For each of 8 crystals of the CsCl type that contain ruthenium, lattice parameter a and Fermi velocity are given. These were obtained with PBEsol, run in GPAW.

| crystal | a (Å) | mean Fermi velocity (×10⁵ m/s) |
|---|---|---|
| MnRu | 2.95 | 4.9 |
| LuRu | 3.29 | 4.7 |
| NiRu | 2.88 | 4.2 |
| CuRu | 2.92 | 3.9 |
| AgRu | 3.10 | 3.7 |
| CoRu | 2.89 | 3.2 |
| VRu | 2.97 | 3.1 |
| RhRu | 3.03 | 2.9 |

No clear relation between the Fermi velocity and the lattice parameter a is seen in this table. The lattice parameter a ranges from 2.88 Å for NiRu to 3.29 Å for LuRu.